# Computed net spin moment per atom and degree of spin polarisation near the Fermi level for crystals that contain phosphorus

Calculated values of the net spin moment per atom and degree of spin polarisation near the Fermi level are reported for 12 crystals that contain phosphorus. VASP 6.6.1 was used throughout, with r2SCAN as the method. Prior to these calculations, all structures were relaxed at the PBEsol level.

| crystal | net moment per atom (μB) | degree of spin polarisation (%) |
|---|---|---|
| Cr2Cu2AsP (P4mm) | 0.018 | 3.4 |
| MnMo3P4 (P-6m2) | 0.198 | 20.2 |
| LaCo2P2 (I4/mmm) | 0.227 | 29.3 |
| Cs2TiPCl (P-6m2) | 0.378 | 84.1 |
| V2Sb2P3Cl3 (Pmm2) | 0.449 | 64.5 |
| Mn3P4 (Immm) | 0.694 | 3.3 |
| MnP (Pnma) | 0.767 | 49.4 |
| CsMn2P2 (I4/mmm) | 0.817 | 47.7 |
| MnNiP (P-62m) | 0.951 | 11.3 |
| CaMn2P2 (P-3m1) | 0.954 | 2.1 |
| EuZn2AsP (P3m1) | 1.400 | 97.5 |
| Mn2PCl (P3m1) | 1.746 | 53.1 |

No consistent trend linking the degree of spin polarisation near the Fermi level to the net spin moment per atom can be identified from the values listed.